## Results for point defects in crystals that contain titanium: density of states near the Fermi level and maximum shift of a host atom

This table contains density of states near the Fermi level and maximum shift of a host atom of 9 point defects in crystals that contain titanium, computed at the r2SCAN level with VASP.

| crystal | crystal structure | defect | DOS within 0.4 eV of the Fermi level (states/eV per atom) | max. shift of a host atom (Å) |
|---|---|---|---|---|
| Ti3AlN4 | P-43m | Al vacancy, cell of 31 atoms | 0.5 | 0.304 |
| Ti3NbO8 | Pmm2 | O vacancy (site 6 of 6), cell of 23 atoms | 0.5 | 0.154 |
| TiMoC2 | R-3m | C vacancy, cell of 27 atoms | 0.4 | 0.133 |
| Ti4MoN5 | C2/m | Ti vacancy (site 2 of 2), cell of 29 atoms | 0.3 | 0.114 |
| Sr2TiNbO6 | P4/mmm | O vacancy (next to 2 Ti), cell of 29 atoms | 0.3 | 0.112 |
| Zr2HfTiN4 | Pmm2 | Zr vacancy (site 1 of 2), cell of 31 atoms | 0.3 | 0.112 |
| TiNbAlC | P-3m1 | Al vacancy, cell of 31 atoms | 0.4 | 0.086 |
| TiTaCN | P4/mmm | Ti vacancy, cell of 31 atoms | 0.3 | 0.082 |
| ZrTi3Si8 | Amm2 | Zr-on-Ti antisite (site 1 of 2), cell of 36 atoms | 0.3 | 0.071 |

Where the maximum shift of a host atom is larger, the density of states near the Fermi level is usually higher too. Not all crystals follow this pattern. For the Ti vacancy in Ti4MoN5, the maximum shift of a host atom is 0.114 Å and thus larger than the 0.086 Å of the Al vacancy in TiNbAlC, while the density of states near the Fermi level of the Ti vacancy in Ti4MoN5 (0.3 states/eV per atom) is lower than that of the Al vacancy in TiNbAlC (0.4 states/eV per atom). At the top of the range in maximum shift of a host atom stands the Al vacancy in Ti3AlN4 with 0.304 Å. At the bottom stands the Zr-on-Ti antisite in ZrTi3Si8 with 0.071 Å.